# A table of zinc-doped crystals and their substitution energy and density of states near the Fermi level

Below are calculated substitution energy and density of states near the Fermi level for 14 zinc-doped crystals. The calculations used PBEsol and ran in VASP 6.6.1.

| crystal | crystal structure | defect | substitution energy (eV) | DOS within 0.4 eV of the Fermi level (states/eV per atom) |
|---|---|---|---|---|
| LaNiSi | I4_1md | Zn-doped, −1.5% biaxial strain in the (001) plane, cell of 30 atoms | 0.38 | 0.791 |
| GaPd5As | P4/mmm | Zn-doped, cell of 28 atoms | 0.55 | 0.212 |
| Ga3Sb2As | P3m1 | Zn-doped, cell of 24 atoms | 0.25 | 0.139 |
| AlAgTe2 | P3m1 | Zn-doped, cell of 36 atoms | -0.38 | 0.210 |
| TiNbAl2Ru4 | P4/mmm | Zn-doped, cell of 32 atoms | 1.74 | 0.667 |
| Pd4Pt2Si3 | Amm2 | Zn-doped, cell of 36 atoms | 1.18 | 0.167 |
| TiSiGe | Fdd2 | Zn-doped, cell of 36 atoms | 0.90 | 0.409 |
| Ca2LiTl | Heusler | Zn-doped, cell of 32 atoms | 1.01 | 0.589 |
| FeCoB | Fmmm | Zn-doped, cell of 36 atoms | 1.02 | 0.887 |
| B4AsN3 | Pmm2 | Zn-doped, cell of 32 atoms | 1.97 | 0.036 |
| AgInTe2 | R-3m | Zn-doped, cell of 28 atoms | 0.50 | 0.482 |
| Al2Ni12BiSb | Fmm2 | Zn-doped, cell of 32 atoms | 1.12 | 0.831 |
| NiSi2 | fluorite | Zn-doped, cell of 24 atoms | 2.97 | 0.319 |
| Al2Pt | antifluorite | Zn-doped, cell of 24 atoms | 0.86 | 0.391 |

At the top for density of states near the Fermi level stands Zn-doped FeCoB, with 0.887 states/eV per atom. At the bottom stands Zn-doped B4AsN3, with 0.036 states/eV per atom. In this set, the substitution energy does not track the density of states near the Fermi level. The two seem unrelated. The 3 crystals that contain arsenic have a mean density of states near the Fermi level of 0.129 states/eV per atom. The others average 0.522 states/eV per atom. The defect energies refer to the pure elements as the source and sink of atoms. The defects themselves are neutral.